**Table of maximum atomic spin moment and density of states near the Fermi level for point defects in crystals that contain iron**

Here we look at 15 point defects in crystals that contain iron. The table shows their maximum atomic spin moment and density of states near the Fermi level. We calculated these values with LDA, using SIESTA 5.4.2. The structures used here were not relaxed with the same method. They were relaxed beforehand with PBEsol.

```
crystal     crystal structure                                                             defect  max. spin moment of an atom (μB)  DOS within 0.4 eV of the Fermi level (states/eV per atom)
FePdPb4                  I422                                                             25% Cu                              2.52                                                        0.7
FeCoNi                   P3m1                                         Pt-doped, cell of 27 atoms                              2.34                                                        1.3
YScFe4                  F-43m                                       Sc vacancy, cell of 23 atoms                              1.63                                                        1.1
AlFeCo2                P4/mmm                                                             25% Mo                              2.60                                                        0.8
Cr4FeCuS8               F-43m                                                            6.25% P                              2.83                                                        0.7
Fe4CoNiPt2                 Cm                                                             25% Ag                              2.71                                                        0.9
FeNiPd2                  P2/m  Ni-on-Pd antisite (next to 2 Fe, 4 Ni and 6 Pd), cell of 32 atoms                              2.96                                                        1.0
FeCo2B                   Pnma                                                           12.5% Mn                              2.47                                                        1.0
Fe4CoNi3                 Cmmm                                                           16.7% Pt                              2.50                                                        1.1
In2FeS4                spinel                                          O-doped, cell of 28 atoms                              3.37                                                        0.4
Sr2TiFeO6              P4/mmm                                         Pt-doped, cell of 40 atoms                              2.92                                                        0.2
FeNi3              Cu3Au type                                                             25% Ti                              2.90                                                        0.9
LiFeP                  P4/nmm                                                           12.5% Cr                              0.72                                                        0.6
FeNiB2                  I-4m2                                                             25% Cu                              0.50                                                        0.6
FeAgO2                   R-3m                                                             25% Mn                              2.28                                                        0.6
```

We looked for a connection between the maximum atomic spin moment and the density of states near the Fermi level. In this table, none is clearly visible. Let us start with the density of states near the Fermi level. Pt-doped FeCoNi has the highest density of states near the Fermi level in the table, at 1.3 states/eV per atom. Pt-doped Sr2TiFeO6 has the lowest, at 0.2 states/eV per atom.

Look at Pt-doped Sr2TiFeO6 and FeNi3 with 25% Ti. They nearly share the same maximum atomic spin moment: 2.92 μB against 2.90 μB. But the density of states near the Fermi level of Pt-doped Sr2TiFeO6 is 0.2 states/eV per atom, while that of FeNi3 with 25% Ti is 0.9 states/eV per atom. Let us compare averages. The 5 crystals that contain cobalt have a mean density of states near the Fermi level of 1.0 states/eV per atom. The rest have a mean density of states near the Fermi level of 0.7 states/eV per atom.